Here we compare 9 crystals of space group P6_3mc in terms of their density and mean nearest-neighbour distance. The values were computed with PET-OMat-S, using UPET. It should be kept in mind that the mean atomic mass follows from the formula alone and is not a computed result.

| crystal | density (g/cm³) | mean atomic mass (u) | mean nearest-neighbour distance (Å) |
|---|---|---|---|
| Cd3TeSe2 | 5.388 | 103.80 | 2.7154 |
| HfC | 9.973 | 95.25 | 2.1674 |
| TiNbC2 | 5.310 | 41.20 | 2.1025 |
| Hf2MoC3 | 9.236 | 81.49 | 2.0725 |
| Si2GeC | 3.811 | 35.20 | 2.0496 |
| NbSiC2 | 4.814 | 36.25 | 1.9695 |
| VGaC2 | 4.964 | 36.17 | 1.9267 |
| VBC2 | 3.927 | 21.44 | 1.7495 |
| ZrSiO4 | 2.135 | 30.55 | 1.6886 |

The mean nearest-neighbour distance is largest for Cd3TeSe2 (2.7154 Å) and smallest for ZrSiO4 (1.6886 Å). As a rule, crystals with a larger mean nearest-neighbour distance also tend to have a higher mean atomic mass, though the tendency is not strict. A counterexample is provided by TiNbC2 and Hf2MoC3. With a mean nearest-neighbour distance of 2.1025 Å, TiNbC2 lies above Hf2MoC3 at 2.0725 Å, but its mean atomic mass, at 41.20 u, is lower than the 81.49 u found for Hf2MoC3. It is instructive to look at TiNbC2 and Hf2MoC3. Their mean nearest-neighbour distance hardly differs (2.1025 Å, 2.0725 Å), but the mean atomic mass of TiNbC2 is 41.20 u and that of Hf2MoC3 is 81.49 u.